### Calculated band gaps for crystals that contain arsenic

Here are 15 crystals that contain arsenic with their band gaps, calculated with r2SCANh using VASP. Relaxation of the structures was done earlier, with PBEsol. Unlike the other columns, the mean atomic mass is simply worked out from the formula.

| crystal | band gap (eV) | mean atomic mass (u) |
|---|---|---|
| CaZn2As2 (P-3m1) | 1.48 | 64 |
| Ga3AlAs4 (Pm) | 1.58 | 67 |
| AlIn2Sb2As (Imm2) | 0.96 | 96 |
| Al4Sb3As (P-43m) | 1.63 | 69 |
| Ca3BiAs (Pm-3m) | 0.83 | 81 |
| Al4AsP3 (R3m) | 2.09 | 34 |
| Al4As3P (Pmm2) | 2.13 | 45 |
| GaAs (zinc blende) | 1.47 | 72 |
| SbAs3 (Pm) | 0.00 | 87 |
| Al2GaAsP2 (P3m1) | 1.99 | 43 |
| Li4ZnCd3As4 (P-43m) | 1.15 | 61 |
| AlIn4As5 (Cm) | 1.01 | 86 |
| GaAs (wurtzite) | 1.48 | 72 |
| InAs (wurtzite) | 0.66 | 95 |
| Al3InSb3As (R3m) | 1.35 | 79 |

There is a tendency for a larger band gap to come with a lower mean atomic mass. Compare GaAs (wurtzite) with Li4ZnCd3As4. The band gap of GaAs (wurtzite) is larger (1.48 eV against 1.15 eV), and still its mean atomic mass of 72 u is higher than that of Li4ZnCd3As4, which is 61 u.